For 17 crystals that contain lanthanum the table gives formation energy, density and volume per atom. The numbers were calculated with SevenNet-l3i5, run in SevenNet. Unlike the other columns, the mean atomic mass is fixed by the formula rather than calculated.

| crystal | structure | formation energy (eV/atom) | mean atomic mass (u) | density (g/cm³) | volume per atom (Å³) |
|---|---|---|---|---|---|
| LaAl2BiO6 | R32 | -2.684 | 49.78 | 7.5 | 11.1 |
| KLaTi2O6 | Pmm2 | -3.058 | 36.97 | 5.0 | 12.3 |
| LaTaSiGeO8 | I-4m2 | -2.550 | 45.71 | 6.0 | 12.6 |
| NaLaHfTiO6 | F-43m | -3.088 | 48.43 | 6.3 | 12.8 |
| BaLaCuBO5 | P4bm | -2.483 | 47.84 | 5.9 | 13.4 |
| LaP3O9 | C222_1 | -2.540 | 28.91 | 3.3 | 14.4 |
| LaAlO3 | C2/m | -3.176 | 42.78 | 4.9 | 14.4 |
| LaNbO4 | I4_1/a | -3.101 | 49.30 | 5.6 | 14.5 |
| NaLaTa2O7 | I-4m2 | -2.931 | 57.80 | 6.4 | 15.1 |
| LaMg2TaO6 | P4/mmm | -1.988 | 46.45 | 5.1 | 15.2 |
| Ba2LaNbO6 | C2/m | -2.982 | 60.25 | 6.0 | 16.7 |
| Ba2LaNbO6 | Fm-3m | -2.959 | 60.25 | 5.9 | 16.9 |
| SrLaPd4As4 | C2/m | -0.854 | 95.19 | 7.8 | 20.2 |
| La2NiSi3 | P-6m2 | -0.724 | 70.13 | 5.5 | 21.1 |
| La2SbO2 | I4/mmm | -2.727 | 86.32 | 6.2 | 23.2 |
| La2CCl | R-3m | -1.097 | 81.32 | 5.7 | 23.7 |
| La6ZnInC2 | P4/mmm | -0.273 | 103.77 | 6.0 | 28.7 |

The largest volume per atom belongs to La6ZnInC2, at 28.7 Å³, and the smallest volume per atom to LaAl2BiO6, at 11.1 Å³. A higher mean atomic mass usually comes with a larger volume per atom here, with some exceptions. LaAl2BiO6 breaks this: its mean atomic mass is higher than that of LaP3O9, 49.78 u against 28.91 u, yet its volume per atom is smaller, 11.1 Å³ against 14.4 Å³. Averaged over the 13 crystals that contain oxygen, the volume per atom is 14.8 Å³, against 23.4 Å³ for the rest.